# Shear modulus and mean nearest-neighbour distance of crystals that contain cadmium

The table below gives calculated values of the shear modulus and mean nearest-neighbour distance for 8 crystals that contain cadmium. All calculations used bond-order as implemented in LAMMPS 22 Jul 2025.

\begin{tabular}{lrrr}
\hline
crystal & structure & shear modulus (GPa) & mean nearest-neighbour distance (Å) \\
\hline
CdTe & wurtzite & 15.8 & 2.8077 \\
Cd5Te4Se & R3m & 16.8 & 2.7437 \\
ZnCd4Te5 & Imm2 & 17.8 & 2.7302 \\
ZnCd3Te4 & P-43m & 18.1 & 2.7052 \\
Cd2TeSe & Pmn2\_1 & 18.3 & 2.6644 \\
Zn4CdTe5 & R3m & 19.2 & 2.6249 \\
ZnCdTe2 & P-4m2 & 20.4 & 2.6746 \\
Zn5CdTe6 & P31m & 21.4 & 2.6247 \\
\hline
\end{tabular}

At 2.8077 Å, the mean nearest-neighbour distance of CdTe is the largest in the table. That of Zn5CdTe6, 2.6247 Å, is the smallest. There is a clear tendency for the mean nearest-neighbour distance to be smaller in crystals whose shear modulus is higher. Exceptions do occur. ZnCdTe2 has a higher shear modulus than Cd2TeSe (20.4 GPa against 18.3 GPa), yet its mean nearest-neighbour distance is larger (2.6746 Å against 2.6644 Å).